Computed formation energy and Young's modulus for crystals that contain arsenic

We collect here the formation energy and Young's modulus of 6 crystals that contain arsenic. PET-OMat-S calculations in UPET 0.3.1 provide every value.

```
crystal	formation energy (eV/atom)	Young's modulus (GPa)
GaIn4Sb4As (R-3m)	0.0290	39
Ga2In4Sb3As3 (P-4m2)	-0.1609	59
NaMnAs (P4/nmm)	-0.3252	67
Al3Ga3Sb4As2 (Pm)	-0.2018	76
ZrTiAs2 (P3m1)	-1.0216	165
Hf2Ni8As3P (Amm2)	-0.5612	176
```

The formation energy and the Young's modulus mostly move in opposite directions in this table. Compare Al3Ga3Sb4As2 with NaMnAs: the formation energy of Al3Ga3Sb4As2, -0.2018 eV/atom, exceeds that of NaMnAs, -0.3252 eV/atom, yet the Young's modulus of Al3Ga3Sb4As2, 76 GPa, is higher than the 67 GPa of NaMnAs. A mean formation energy of -0.1112 eV/atom characterizes the 3 crystals that contain gallium, while the remaining crystals average -0.6360 eV/atom. The formation energy ranges from -1.0216 eV/atom for ZrTiAs2 to 0.0290 eV/atom for GaIn4Sb4As. Whether all of these crystals can be made is a question that calculations of this kind do not answer, and some of them exist only on paper.